### Point defects in crystals that contain phosphorus: maximum atomic spin moment and gap between filled and empty levels

SIESTA calculations with PBEsol give the maximum atomic spin moment and gap between filled and empty levels of the 8 point defects in crystals that contain phosphorus listed here. Structures were relaxed beforehand with r2SCAN.

```
crystal   crystal structure                                            defect  max. spin moment of an atom (μB)  gap between filled and empty levels (eV)
Al3SbAsP               P3m1                      Sb vacancy, cell of 23 atoms                             0.207                                     0.000
BPO4                    I-4                       B vacancy, cell of 29 atoms                             0.586                                     0.613
MoPO5                  P4/n                      Mo vacancy, cell of 27 atoms                             1.777                                     0.559
GaP             zinc blende                         V-doped, cell of 54 atoms                             1.794                                     0.515
FePS                 P2_1/c                                          12.5% Si                             0.528                                     0.000
Ga4P3N                P-4m2                  P interstitial, cell of 33 atoms                             0.417                                     0.072
CuPN2                 I-42d                        Fe-doped, cell of 32 atoms                             2.811                                     0.000
NaPSe2                 C2/m  P-on-Se antisite (4-fold site), cell of 32 atoms                             0.292                                     0.215
```

Extremes of maximum atomic spin moment: Fe-doped CuPN2 at 2.811 μB and the Sb vacancy in Al3SbAsP at 0.207 μB. Sorting by gap between filled and empty levels reveals no consistent pattern in the maximum atomic spin moment.